# Formation energies of crystals that contain aluminium

We calculated the formation energies of 12 crystals that contain aluminium with PBE, using GPAW 26.7.0, and the results are collected in the following table. The values of the mean atomic mass derive from the formula of each crystal, not from the calculations.

```
crystal,structure,mean atomic mass (u),formation energy (eV/atom)
Al2GaBBi4,P3m1,121.30,0.33
AlInCu2Pt2,P-6m2,109.84,-0.37
AlGaIn2Sb4,Pmm2,101.67,-0.14
Al4W,I4/m,58.35,-0.10
AlCu5,C2/m,57.45,-0.09
Al5GaAs6,C2/m,54.51,-0.20
CrAl5CuW,P4/mmm,54.29,-0.12
Al3In,P6_3/mmc,48.94,0.16
ScAlIn2O6,Cm,39.76,-2.29
ScAlP2,P3m1,33.47,-0.76
AlCuO2,I-42d,30.63,-1.83
AlPO4,I-4,20.33,-2.57
```

Among the crystals considered, Al2GaBBi4 has the highest formation energy (0.33 eV/atom) and AlPO4 the lowest (−2.57 eV/atom). The data suggest that the mean atomic mass is generally higher in crystals whose formation energy is higher. Not all crystals follow this pattern. The formation energy is higher for Al3In (0.16 eV/atom) than for AlInCu2Pt2 (−0.37 eV/atom), whereas the mean atomic mass of Al3In (48.94 u) is lower than that of AlInCu2Pt2 (109.84 u). The mean formation energy is −2.23 eV/atom for the 3 crystals that contain oxygen and −0.14 eV/atom for the rest of the set.

The present calculations give no indication of whether every crystal considered can be synthesised. Some exist only as hypothetical structures.